Calculated volume per atom and formation energy of crystals of space group P3m1

For 16 crystals of space group P3m1, the table gives the volume per atom and formation energy obtained from r2SCAN calculations in the unnamed plane-wave code. From the formula alone follows the mean atomic mass, which is therefore not a calculated quantity.

| crystal | volume per atom (Å³) | formation energy (eV/atom) | mean atomic mass (u) |
|---|---|---|---|
| ScBN2 | 9.9 | -0.8820 | 20.95 |
| Al2PN | 15.0 | -0.8144 | 24.74 |
| VMoSi2C4 | 11.1 | -0.0176 | 31.39 |
| HfSi5C6 | 11.2 | -0.2513 | 32.58 |
| MgZrN2 | 12.7 | -1.5164 | 35.89 |
| B2SbN | 12.1 | 0.7996 | 39.35 |
| Al5GaAs3P3 | 21.7 | -0.6460 | 43.53 |
| HfMo2SiC4 | 12.9 | 0.0936 | 55.81 |
| Zr3Nb3C4 | 14.6 | -0.6388 | 60.04 |
| GaInP2 | 23.0 | -0.4027 | 61.62 |
| Zr3HfAl2C2 | 17.2 | -0.7827 | 66.27 |
| RbGaSbH | 26.4 | -0.4273 | 69.49 |
| AlAuS2 | 18.2 | -0.6933 | 72.02 |
| Mg2ZnCdTe4 | 32.9 | -0.7934 | 92.10 |
| HfTaNb2C2 | 14.5 | -0.6611 | 94.88 |
| AuPd2SnSb | 19.8 | -0.2898 | 130.06 |

- In general, a higher mean atomic mass goes with a larger volume per atom in this table.
- An exception is HfTaNb2C2 against Al5GaAs3P3: HfTaNb2C2 has the higher mean atomic mass of the two (94.88 u against 43.53 u), yet its volume per atom of 14.5 Å³ is smaller than that of Al5GaAs3P3 (21.7 Å³).
- Among these crystals, Mg2ZnCdTe4 has the largest volume per atom, at 32.9 Å³, while ScBN2 has the smallest, at 9.9 Å³.
- On average, the volume per atom is 23.7 Å³ for the 3 crystals that contain gallium and 15.5 Å³ for the rest.